### Point defects in crystals that contain aluminium: maximum atomic spin moment, maximum gap near the Fermi level and defect formation energy

The table lists maximum atomic spin moment, maximum gap near the Fermi level and defect formation energy for 7 point defects in crystals that contain aluminium. I calculated all values with LDA in VASP.

| crystal | crystal structure | defect | max. spin moment of an atom (μB) | max. gap near the Fermi level (eV) | defect formation energy (eV) |
|---|---|---|---|---|---|
| GaAlP2 | P-4m2 | P vacancy (next to 4 Al), cell of 31 atoms | 0.04 | 0.763 | 4.092 |
| Al2PN | R3m | P vacancy, cell of 27 atoms | 0.09 | 0.384 | 1.060 |
| Al2AsP | P3m1 | Al vacancy (next to 1 As and 3 P), cell of 31 atoms | 0.12 | 1.230 | 4.796 |
| AlBN2 | P-4m2 | Al vacancy, −1.2% biaxial strain in the (001) plane, cell of 63 atoms | 0.16 | 2.523 | 6.815 |
| AlBAs2 | R3m | As vacancy (next to 1 B), cell of 27 atoms | 0.21 | 0.513 | 1.461 |
| Al2O3 | C2/m | Al vacancy (6-fold site), cell of 29 atoms | 0.40 | 4.938 | 13.444 |
| ScAlN2 | P3m1 | Sc vacancy, cell of 35 atoms | 0.42 | 2.675 | 10.639 |

Crystals with a larger maximum atomic spin moment mostly have a higher defect formation energy too. The As vacancy in AlBAs2 and the Al vacancy in Al2AsP go against this. The As vacancy in AlBAs2 has the larger maximum atomic spin moment (0.21 μB against 0.12 μB), yet its defect formation energy is lower: 1.461 eV against 4.796 eV. Neutral defects only. Each energy is for atoms exchanged with the pure elements.